Listed are 11 crystals that contain strontium with their elastic constant C11 and elastic constant C44, as calculated in MACE 0.3.16 with MACE-MPA-0.

| crystal | C11 (GPa) | C44 (GPa) |
|---|---|---|
| SrPb3 (Cu3Au type) | 47 | 20.11 |
| BaSr2CaSb2O (I4mm) | 72 | 17.95 |
| SrC2 (I4/mmm) | 102 | 1.82 |
| BaSrIrO4 (I4mm) | 171 | 41.67 |
| SrPtTeO6 (P312) | 188 | 31.96 |
| Sr2MgMoO6 (Fm-3m) | 223 | 83.44 |
| Sr2OsGeO6 (Fm-3m) | 257 | 80.24 |
| KSrNbPO6 (F-43m) | 265 | 106.87 |
| SrZrO3 (cubic perovskite) | 316 | 71.38 |
| SrGe2PbO6 (P4/mmm) | 323 | 138.55 |
| Sr2ZrHfO6 (P4/mmm) | 324 | 77.45 |

In most pairs of crystals, the one with the higher elastic constant C44 also had the higher elastic constant C11. Against this tendency, Sr2MgMoO6 had a higher elastic constant C44 than SrZrO3 (83.44 GPa and 71.38 GPa) but a lower elastic constant C11 (223 GPa and 316 GPa). Of the crystals listed, Sr2ZrHfO6 had the highest elastic constant C11, 324 GPa, and SrPb3 the lowest elastic constant C11, 47 GPa.